## Calculated mean nearest-neighbour distance and density for crystals of space group Pm that contain carbon

Using MACE 0.3.16, the mean nearest-neighbour distance and density of the 16 crystals of space group Pm that contain carbon collected in this table were computed with MACE-MPA-0. Unlike the other columns, the mean atomic mass comes from the formula alone, not from the calculations.

```
crystal     mean atomic mass (u)  mean nearest-neighbour distance (Å)  density (g/cm³)
NbRu2CN2                    55.8                                 1.98             8.55
Ta3Nb3CN5                   75.3                                 2.08            10.83
TaNb2VC2N2                  58.7                                 2.20             9.06
Ge6SnC                      70.8                                 2.25             5.50
Si7C                        26.1                                 2.17             2.47
GeSn2C                      80.5                                 2.28             6.57
BeSiCO                      16.3                                 1.76             2.87
HfSi5C6                     32.6                                 1.92             4.73
GeSnPb3C3                  106.1                                 2.32             8.33
NbVCN                       42.5                                 2.16             6.86
Ta3NbC2                    110.0                                 2.19            13.15
Ta2Nb4C3N3                  67.6                                 2.24             9.93
TaSi5C6                     32.8                                 1.92             4.85
HfTiCN                      63.1                                 2.18             9.48
Si2Ge3C3                    38.8                                 1.86             4.63
Si4GeSnC2                   41.0                                 2.05             4.05
```

There is a general tendency for the mean nearest-neighbour distance to be larger where the mean atomic mass is higher. Compared with Si7C, NbRu2CN2 has a higher mean atomic mass (55.8 u vs. 26.1 u) and still a smaller mean nearest-neighbour distance (1.98 Å vs. 2.17 Å), contrary to the trend. The tendency is also broken by Ta3Nb3CN5 and TaNb2VC2N2, since Ta3Nb3CN5, despite its higher mean atomic mass (75.3 u, compared with 58.7 u for TaNb2VC2N2), has a mean nearest-neighbour distance of 2.08 Å, which is smaller than the 2.20 Å of TaNb2VC2N2. Of all entries, BeSiCO has the smallest mean nearest-neighbour distance at 1.76 Å, whereas GeSnPb3C3 reaches 2.32 Å, the largest mean nearest-neighbour distance listed.